**Crystals that contain niobium: band gaps**

For 10 crystals that contain niobium, the table gives the band gaps that GPAW yields at the HSE06@PBE level. The crystal structures stem from an earlier PBEsol relaxation. The column for mean atomic mass follows directly from each formula and involves no calculation of the crystal.

| crystal | structure | band gap (eV) | mean atomic mass (u) |
|---|---|---|---|
| K2NbSbO6 | Pmm2 | 2.35 | 38.9 |
| Li6NbAsO8 | P2 | 5.18 | 21.1 |
| YNbSi2O8 | I-4 | 4.84 | 30.5 |
| La3NbO7 | Cmcm | 4.75 | 56.5 |
| Nb2O5 | Cmmm | 3.41 | 38.0 |
| KNbWO6 | Imma | 4.54 | 45.8 |
| NbTlPb2O6 | Amm2 | 2.55 | 80.8 |
| Nb2O5 | Pbam | 4.43 | 38.0 |
| LaY5Nb2O14 | C2/m | 4.90 | 45.1 |
| TaNbIn2O8 | P2 | 5.27 | 52.6 |

TaNbIn2O8 shows the largest band gap in the table (5.27 eV), while K2NbSbO6 shows the smallest (2.35 eV). Across the table, the mean atomic mass gives no clear guide to the band gap.